Here are 7 crystals of two elements with their density, formation energy, minimum direct gap and volume per atom. The values were calculated with RPBE+D3, using VASP.

```
crystal          density (g/cm³)  formation energy (eV/atom)  minimum direct gap (eV)  volume per atom (Å³)
In2O3 (R3m)                 6.53                       −1.44                     0.80                 14.11
GeS2 (I-42d)                3.16                       −0.40                     2.57                 23.98
SnO2 (P6_222)               3.58                       −1.18                     1.90                 23.33
SnO2 (C222_1)               3.74                       −1.21                     2.08                 22.31
SnO2 (P3_221)               4.80                       −1.28                     1.88                 17.39
In2O3 (R-3c)                6.90                       −1.51                     1.08                 13.36
GeS2 (P4_2/nmc)             3.26                       −0.37                     1.36                 23.19
```

The volume per atom and the minimum direct gap mostly move together in this table, with a larger volume per atom usually meaning a larger minimum direct gap. An example that does not fit is In2O3 (R3m), whose volume per atom of 14.11 Å³ is larger than the 13.36 Å³ of In2O3 (R-3c), while its minimum direct gap, at 0.80 eV, is smaller than the 1.08 eV of In2O3 (R-3c). The minimum direct gap is largest for GeS2 (I-42d) (2.57 eV) and smallest for In2O3 (R3m) (0.80 eV).